### Crystals that contain lithium: calculated mean nearest-neighbour distance and minimum direct gap

Here we gather the calculated mean nearest-neighbour distance and minimum direct gap of 6 crystals that contain lithium. Every value was obtained with PBEsol using Quantum ESPRESSO.

| crystal | structure | mean nearest-neighbour distance (Å) | minimum direct gap (eV) |
|---|---|---|---|
| LiO | P4_2/mnm | 1.709 | 3.5 |
| Li2CdGeO4 | C2/m | 1.979 | 2.2 |
| NaLiHgTe2 | P-4m2 | 2.899 | 0.3 |
| CsLiNiF6 | F-43m | 2.053 | 1.8 |
| BaLi4P2 | I4_1/amd | 2.499 | 1.3 |
| RbNaLi2O2 | Pmn2_1 | 2.100 | 1.7 |

The two ends of the table in mean nearest-neighbour distance are NaLiHgTe2, with 2.899 Å, and LiO, with 1.709 Å, the former having the largest mean nearest-neighbour distance and the latter the smallest mean nearest-neighbour distance. Sorting the crystals by minimum direct gap gives exactly the reverse of their order by mean nearest-neighbour distance, without a single exception.